**Calculated mean nearest-neighbour distance and transverse speed of sound for crystals of space group I4mm**

Using PET-MAD-S 1.6 in UPET, we computed the mean nearest-neighbour distance and transverse speed of sound of 10 crystals of space group I4mm. The table summarizes these results.

| crystal | mean nearest-neighbour distance (Å) | transverse speed of sound (km/s) |
|---|---|---|
| CdIrSi3 | 2.51 | 2.14 |
| TiTaNbC3 | 2.18 | 4.35 |
| AlGaInAs3 | 2.54 | 2.60 |
| AlGaInP3 | 2.44 | 3.24 |
| HfNbVN3 | 2.11 | 3.53 |
| LaScInN3 | 2.22 | 3.24 |
| Cs2AgBiI5Br | 3.18 | 1.27 |
| AlGaInN3 | 2.00 | 4.00 |
| NbW2Si5Ge | 2.62 | 4.21 |
| AlGaInSb3 | 2.74 | 2.10 |

The transverse speed of sound spans from 1.27 km/s for Cs2AgBiI5Br to 4.35 km/s for TiTaNbC3. We observe an inverse trend between the mean nearest-neighbour distance and the transverse speed of sound. Exceptions may occur. An exception appears for NbW2Si5Ge and LaScInN3. Their mean nearest-neighbour distances are 2.62 Å and 2.22 Å, so the mean nearest-neighbour distance of NbW2Si5Ge is larger. Their transverse speeds of sound are 4.21 km/s and 3.24 km/s, so the transverse speed of sound of NbW2Si5Ge is higher. For the 3 crystals that contain niobium, the transverse speed of sound averages 4.03 km/s. For the others, it averages 2.66 km/s.